## Results for crystals that contain zirconium: density and c-axis product of resistivity and mean free path

Below you find the density and c-axis product of resistivity and mean free path for 7 crystals that contain zirconium. The numbers are calculated values. We used PBE+D3(BJ) in VASP.

```
crystal           density (g/cm³)  c-axis product of resistivity and mean free path (×10⁻¹⁶ Ω m²)
ZrTeSe (P3m1)                 6.2                                                           187.8
ZrF (R-3m)                    5.5                                                           144.9
ZrTaSe4 (P-3m1)               7.1                                                           423.6
ZrPtSe4 (P-3m1)               7.5                                                           105.9
ZrMoTeS3 (P3m1)               5.6                                                           327.6
ZrNbSe4 (P-3m1)               6.2                                                           249.5
Zr2Te2SeS (P3m1)              5.9                                                           404.9
```

In this table, the density and the c-axis product of resistivity and mean free path show no clear relation. Of all crystals here, ZrTaSe4 has the largest c-axis product of resistivity and mean free path: 423.6 ×10⁻¹⁶ Ω m². ZrPtSe4 has the smallest c-axis product of resistivity and mean free path: 105.9 ×10⁻¹⁶ Ω m².